Set: 9 crystals of two elements. Quantities: heat capacity at 300 K, transverse speed of sound and c-axis lattice thermal conductivity at 300 K. Source: PET-OMAD-S calculations in UPET 0.3.1.

```
crystal  structure  isobaric heat capacity at 300 K (J/(K·mol of atoms))  transverse speed of sound (km/s)  c-axis lattice thermal conductivity at 300 K (W/(m K))
BN        wurtzite                                                   8.6                             10.14                                                  632.34
BeO       wurtzite                                                  13.3                              6.88                                                  343.99
BeO       P4_2/mnm                                                  13.3                              6.30                                                  250.77
AlN            R3m                                                  15.4                              5.97                                                  172.52
BeTe      wurtzite                                                  20.6                              2.81                                                   71.29
AlP       wurtzite                                                  20.8                              4.14                                                   68.83
GeO2         I-42d                                                  17.8                              2.36                                                   11.32
GaF3          R-3c                                                  20.9                              3.15                                                   11.06
SiO2         I-42d                                                  15.3                              3.67                                                    9.76
```

Of all entries, BN shows the highest c-axis lattice thermal conductivity at 300 K, 632.34 W/(m K). At the other end is SiO2, with 9.76 W/(m K). In most cases, where the c-axis lattice thermal conductivity at 300 K is higher, the transverse speed of sound is higher. Not all pairs follow the trend. BeTe has a higher c-axis lattice thermal conductivity at 300 K than SiO2 (71.29 W/(m K) vs. 9.76 W/(m K)). Its transverse speed of sound is lower, though: 2.81 km/s vs. 3.67 km/s.